In the following table I have gathered the volume per atom and density of 9 crystals of four elements, which were obtained from r2SCAN calculations carried out in VASP 6.6.1.

\begin{tabular}{lrr}
\hline
crystal & volume per atom (Å³) & density (g/cm³) \\
\hline
TaNbAsP (Imm2) & 16.665 & 9.46 \\
Hf6GeSnC6 (R3m) & 17.020 & 9.30 \\
Cd2HgTe2Se (P3m1) & 33.337 & 6.31 \\
Cs2Pd2PtS4 (Fmmm) & 27.164 & 5.45 \\
Zn2BeTeSe2 (P3m1) & 22.689 & 5.19 \\
Ca2InSbO6 (P4/mmm) & 13.257 & 5.17 \\
CdSbS2Br (C2/m) & 25.220 & 4.98 \\
Al2GaAg3S6 (P31m) & 18.490 & 4.79 \\
AlGaTeS2 (Cc) & 25.800 & 3.71 \\
\hline
\end{tabular}

The two ends of the range of density are TaNbAsP, with the highest density of 9.46 g/cm³, and AlGaTeS2, with the lowest density of 3.71 g/cm³. The volume per atom does not follow the density in any obvious pattern across this set of crystals.

Density can be calculated by dividing the mean atomic mass by the volume per atom. If the mass is given in u and the volume in Å³, a factor of 1.6605 converts the quotient to g/cm³. The crystals Zn2BeTeSe2 and Ca2InSbO6 show that a similar density does not mean a similar volume per atom, since their density values are 5.19 g/cm³ and 5.17 g/cm³ but their volume per atom values are 22.689 Å³ and 13.257 Å³.